### Films with (001) faces: work function and density of states near the Fermi level

For 18 films with (001) faces, the work function and density of states near the Fermi level were computed at the LDA level with CP2K 2026.2. The table gives the results. Before these calculations, all structures were relaxed with a different method, PBEsol.

```
crystal	crystal structure	film	work function (eV)	DOS within 0.2 eV of the Fermi level (states/eV per atom)
MoSi2(001)	I4/mmm	11.7 Å	4.7	0.347
LaTiGe2(001)	Cmcm	4.1 Å	3.4	1.417
LaAl4Co(001)	Pmma	20.8 Å	3.4	0.342
Al3Ag(001)	C2/m	4.8 Å	4.4	0.371
CoNiSiGe(001)	P2_1/m	17.5 Å	4.4	0.465
Y2Al3As2(001)	C2/m	7.0 Å	3.8	0.346
FeCo2(001)	I4/mmm	5.3 Å	4.4	1.280
V3Si4As2(001)	C222	19.3 Å	4.7	0.514
ZrN(001)	rock salt	15.9 Å	2.7	0.335
Mo(001)	bcc	9.4 Å	4.3	0.955
TiN(001)	rock salt	8.4 Å	3.2	0.508
AlCo(001)	P2_13	4.5 Å	4.2	0.694
MnGe(001)	P2_13	9.4 Å	4.2	0.698
TiSe(001)	Pnma	9.3 Å	4.2	1.396
FeB4(001)	Pnnm	9.0 Å	5.6	0.267
CuSe2(001)	Pa-3	12.1 Å	5.1	0.559
CoNiSi4(001)	C2/m	19.3 Å	5.2	0.291
Fe2Co(001)	Fmmm	11.9 Å	4.6	0.776
```

At the top of the density of states near the Fermi level range stands LaTiGe2(001) with 1.417 states/eV per atom. At the bottom stands FeB4(001) with 0.267 states/eV per atom. The work function and the density of states near the Fermi level show no clear relation in this table. The mean density of states near the Fermi level is 1.107 states/eV per atom for the 3 crystals that contain titanium and 0.549 states/eV per atom for the remaining ones.